Calculated density of states near the Fermi level and work function for films that contain nickel

Below are density of states near the Fermi level and work function of 15 films that contain nickel. They come from PW91 calculations run in VASP 6.6.1. All structures come from an earlier relaxation with PBE.

| crystal | crystal structure | film | DOS within 0.2 eV of the Fermi level (states/eV per atom) | work function (eV) |
|---|---|---|---|---|
| AlNi(001) | Pmmn | 10.2 Å | 0.6 | 3.860 |
| Ni3Si2Ge(001) | Pmmn | 14.3 Å | 0.2 | 4.194 |
| YNi2Si2(100) | I4/mmm | 4.0 Å | 0.8 | 4.298 |
| Ni3Sn4(001) | C2/m | 10.2 Å | 0.6 | 4.325 |
| TaAl2Ni(100) | I-4m2 | 5.7 Å | 0.7 | 4.335 |
| FeNi(11-20) | R-3m | 8.8 Å | 1.1 | 4.340 |
| Nb2Ni5Mo3Si5(110) | – | 10 Å, Nb at the surface | 1.0 | 4.425 |
| NiPdSiGe(100) | Pmn2_1 | 7.0 Å | 0.4 | 4.569 |
| VNiPt(010) | Imm2 | 11.0 Å | 1.3 | 4.580 |
| Fe2Ni(001) | I4/mmm | 22.2 Å | 0.9 | 4.649 |
| NiPdGe2(010) | P2_1/m | 3.6 Å | 0.6 | 4.655 |
| Co5Ni2(001) | – | 12 Å, Ni at the surface | 1.3 | 4.812 |
| NiPtSi2(100) | Pmn2_1 | 7.0 Å | 0.4 | 4.890 |
| Co2NiSi6(100) | Immm | 7.6 Å | 0.5 | 5.037 |
| CoNiSi4(101) | P4/mmm | 9.3 Å | 0.2 | 5.069 |

Between the density of states near the Fermi level and the work function, this table shows no clear connection. Of all entries, CoNiSi4(101) has the largest work function (5.069 eV). AlNi(001) has the smallest (3.860 eV).